For 11 crystals that contain scandium, the longitudinal speed of sound and shear modulus were calculated with MACE-MPA-0, using MACE 0.3.16, and are given in the following table. Unlike the other columns, the mean atomic mass is obtained from the formula and not from calculation.

```
crystal           longitudinal speed of sound (km/s)  shear modulus (GPa)  mean atomic mass (u)
ScAlGaN3 (Imm2)                                 8.36                106.7                    31
ScGaCu2O4 (P312)                                6.15                 47.2                    38
YScTi2O6 (P-3m1)                                7.51                 54.1                    33
LuYSc2O6 (R3)                                   6.72                 75.9                    45
ScTaAlGa (Pmm2)                                 5.15                 63.5                    81
ScPdSi (P-62m)                                  5.92                 66.3                    60
YSc4GaN6 (P2/c)                                 8.06                110.1                    35
Sc4AlN5 (R-3m)                                  9.85                150.7                    28
Sc5Al2N7 (R-3m)                                 9.86                146.0                    27
ScBO3 (R-3c)                                    8.67                 75.6                    21
ScAl3Ga4O12 (P1)                                7.56                 77.6                    30
```

The shear modulus and the longitudinal speed of sound tend to rise together across the table. A counterexample is provided by ScTaAlGa and ScGaCu2O4. The shear modulus is 63.5 GPa for ScTaAlGa and 47.2 GPa for ScGaCu2O4, so that of ScTaAlGa is higher. The longitudinal speed of sound is 5.15 km/s for ScTaAlGa and 6.15 km/s for ScGaCu2O4, so that of ScTaAlGa is lower. The shear modulus ranges from 47.2 GPa for ScGaCu2O4 to 150.7 GPa for Sc4AlN5. A mean shear modulus of 128.4 GPa is found for the 4 crystals that contain nitrogen, and one of 65.7 GPa for the rest.

Whether each of these crystals can be synthesized is not decided by such calculations, and some are known only as computed structures.